## Table of density of states near the Fermi level and defect formation energy for point defects in crystals that contain silicon

For 9 point defects in crystals that contain silicon, the density of states near the Fermi level and defect formation energy given here come from PBE calculations run in ABINIT 10.8.3.

```
crystal,crystal structure,defect,DOS within 0.4 eV of the Fermi level (states/eV per atom),defect formation energy (eV)
Si2GeC,Pmm2,"Ge vacancy, cell of 31 atoms",0.2,0.2
Si7C,P-43m,"C vacancy, cell of 31 atoms",0.2,3.3
TaSiC2,P3m1,"H interstitial, cell of 33 atoms",0.3,-0.1
NbWMoSi6,I4mm,"Nb vacancy, cell of 35 atoms",0.3,4.4
WMoSi4,P4/mmm,"Si-on-Mo antisite, cell of 24 atoms",0.3,5.3
TaW3Si8,I4/mmm,"W vacancy (site 1 of 2), cell of 23 atoms",0.3,4.2
WSiC2,P6_3mc,"C vacancy (3-fold site), cell of 31 atoms",0.4,1.8
ZrTaSi2,R-3m,"Si vacancy, cell of 27 atoms",0.4,1.5
Hf5Si3,P6_3/mcm,"Hf vacancy (15-fold site), cell of 31 atoms",0.5,2.4
```

The table gives no sign of a systematic relation between defect formation energy and density of states near the Fermi level. The 4 crystals that contain tungsten have a mean defect formation energy of 3.9 eV, the others one of 1.5 eV.